I ran PBE calculations in VASP for 13 crystals of space group P6/mmm that contain scandium, and the table gives their density and volume per atom. Unlike the other columns, the mean atomic mass follows from the formula alone and needs no calculation.

```
crystal	mean atomic mass (u)	density (g/cm³)	volume per atom (Å³)
ScBi2	154.3	8.787	29.2
ScAl2Sb2As	69.6	4.947	23.4
ScSn3Se	96.0	4.768	33.4
Sc3Ta	79.0	4.581	28.6
Sc6As	49.2	3.600	22.7
LaSc2F	62.0	3.428	30.0
ScGa2N3	37.7	3.217	19.5
ScSi4O	28.9	3.101	15.5
Sc2GaS	47.9	2.956	26.9
Sc2Ga3In2	75.5	2.907	43.1
NaSc2	37.6	2.315	27.0
ScH2	15.7	2.147	12.1
Li5Sc	13.3	1.113	19.8
```

The largest volume per atom in the table belongs to Sc2Ga3In2 (43.1 Å³), the smallest to ScH2 (12.1 Å³). Crystals with a higher mean atomic mass mostly have a larger volume per atom as well. Against this trend, ScBi2 has a volume per atom of 29.2 Å³, which is smaller than the 43.1 Å³ of Sc2Ga3In2, although its mean atomic mass of 154.3 u is higher than the 75.5 u of Sc2Ga3In2. Another exception concerns Sc6As and NaSc2: Sc6As has the higher mean atomic mass (49.2 u against 37.6 u), yet its volume per atom of 22.7 Å³ is smaller than the 27.0 Å³ of NaSc2.